This memo covers 13 crystals of two elements. Their shear modulus and bulk modulus were calculated with SevenNet using SevenNet-l3i5+D3(BJ), and the results are tabulated below.

```
crystal    structure  shear modulus (GPa)  bulk modulus (GPa)
S3Cl2         P2_1/c                 7.92                  15
Sb2Te3          Pnma                10.82                  30
Bi8Se9          R-3m                15.00                  38
SrSe       rock salt                22.64                  46
Sb2S3           R-3m                21.56                  50
SrS        rock salt                28.45                  53
InAs        wurtzite                20.82                  54
CdS           P6_3mc                12.53                  58
MgS           P6_3mc                18.54                  60
GaAs     zinc blende                27.53                  66
MoS2             R3m                31.50                  67
AlAs     zinc blende                29.85                  73
HfO2        P4_2/nmc                67.23                 184
```

At the top of the range for shear modulus is HfO2, with 67.23 GPa. At the bottom is S3Cl2, with 7.92 GPa. Crystals whose bulk modulus is higher mostly show a higher shear modulus as well. CdS and SrSe are an exception: the bulk modulus of CdS is higher (58 GPa against 46 GPa), but its shear modulus of 12.53 GPa is lower than that of SrSe (22.64 GPa).